**Calculated defect formation energy, gap between filled and empty levels and maximum shift of a host atom for point defects in crystals that contain zinc**

The table below lists the defect formation energy, gap between filled and empty levels and maximum shift of a host atom of 16 point defects in crystals that contain zinc, all calculated with PBEsol in VASP.

```
crystal     crystal structure                                                                                               defect  defect formation energy (eV)  gap between filled and empty levels (eV)  max. shift of a host atom (Å)
MgZn3O4                 Pm-3m                                                                  Zn-on-Mg antisite, cell of 32 atoms                          2.96                                     1.063                          0.018
MgZnO2                   R-3m                                                                  Zn-on-Mg antisite, cell of 28 atoms                          2.89                                     2.205                          0.025
Ti6ZnSn                 P-6m2                                                           Ti vacancy (site 2 of 2), cell of 23 atoms                          2.07                                     0.000                          0.091
MgZnCdO3                 Imm2                                                                         Cd vacancy, cell of 29 atoms                          4.86                                     0.000                          0.129
MgZnSi2O6                  R3                                                                  Si-on-Mg antisite, cell of 40 atoms                          5.67                                     1.663                          0.213
ZnHgS2                     Cm                              Zn vacancy, +0.5% biaxial strain in the (10-10) plane, cell of 31 atoms                          3.34                                     0.000                          0.220
ZnNi3O4                  R-3m                                                  O vacancy (next to 4 Ni and 2 Zn), cell of 31 atoms                          2.85                                     0.517                          0.232
Mg3ZnO4                  Pmm2                          Cu interstitial, +0.75% biaxial strain in the (010) plane, cell of 33 atoms                          4.25                                     0.000                          0.281
Zn4Hg2SeS5                R3m                                                           Zn vacancy (site 1 of 4), cell of 35 atoms                          2.82                                     0.000                          0.300
ZnHgTeSe                  R3m                                                                  Hg-on-Se antisite, cell of 28 atoms                          2.30                                     0.000                          0.402
HgZnTe2                  P3m1                                                                  Te-on-Hg antisite, cell of 36 atoms                          1.66                                     0.031                          0.410
MgZn2S3                   R3m                                                  S vacancy (next to 1 Mg and 3 Zn), cell of 23 atoms                          3.91                                     1.290                          0.584
Zn6Te3Se2S                 Pm                                                                    Se interstitial, cell of 25 atoms                          1.63                                     1.024                          1.126
MgZn2CdO4                  Pm                                                                    Mg interstitial, cell of 33 atoms                         −1.34                                     1.087                          1.149
ZnCdTe2                   R3m  Zn-on-Te antisite (next to 1 Cd and 3 Zn), −3% biaxial strain in the (0001) plane, cell of 28 atoms                          3.15                                     0.154                          1.224
Zn2BeCd3S6               P3m1                                                                    Xe interstitial, cell of 37 atoms                          4.40                                     1.002                          2.214
```

A quick scan shows that the maximum shift of a host atom ranges from 0.018 Å for the Zn-on-Mg antisite in MgZn3O4 up to 2.214 Å for the Xe interstitial in Zn2BeCd3S6. It is worth checking whether defect formation energy and maximum shift of a host atom are related. For these crystals, no clear link can be seen. Of the crystals listed, 4 contain cadmium. Their mean maximum shift of a host atom is 1.179 Å, while the others have a mean of 0.325 Å. Here every defect is neutral, and the energies assume that atoms are exchanged with the pure elements.